Using PBEsol in GPAW, we calculated the electron affinity and band gap of 9 films with (11-20) faces, and the results are listed below.

| crystal | crystal structure | film | electron affinity (eV) | band gap (eV) |
|---|---|---|---|---|
| ZnHgSeS(11-20) | P3m1 | 8.0 Å | 4.4 | 1.32 |
| VInC2(11-20) | R3m | 10.2 Å | 3.9 | 0.31 |
| AlIn3P4(11-20) | P3m1 | 8.1 Å | 3.8 | 1.73 |
| Pb2SeS(11-20) | P3m1 | 8.4 Å | 3.7 | 0.74 |
| Si(11-20) | P6_3/mmc | 7.6 Å, H-capped | 3.3 | 1.59 |
| SiSn3(11-20) | P3m1 | 4.4 Å, H-capped | 3.1 | 2.25 |
| Y2AlInN4(11-20) | P3m1 | 9.0 Å | 2.7 | 1.09 |
| LiCuBrCl(11-20) | P3m1 | 3.9 Å | 2.6 | 2.52 |
| LuF3(11-20) | P-3m1 | 7.7 Å | 2.0 | 6.20 |

Of all entries, LuF3(11-20) has the largest band gap at 6.20 eV, and VInC2(11-20) has the smallest band gap at 0.31 eV. On the whole, electron affinity and band gap pull in opposite directions here: where the electron affinity is larger, the band gap is usually smaller. Counterexample: AlIn3P4(11-20), electron affinity 3.8 eV, band gap 1.73 eV, against Y2AlInN4(11-20), electron affinity 2.7 eV, band gap 1.09 eV. The electron affinity is larger for AlIn3P4(11-20), the band gap larger.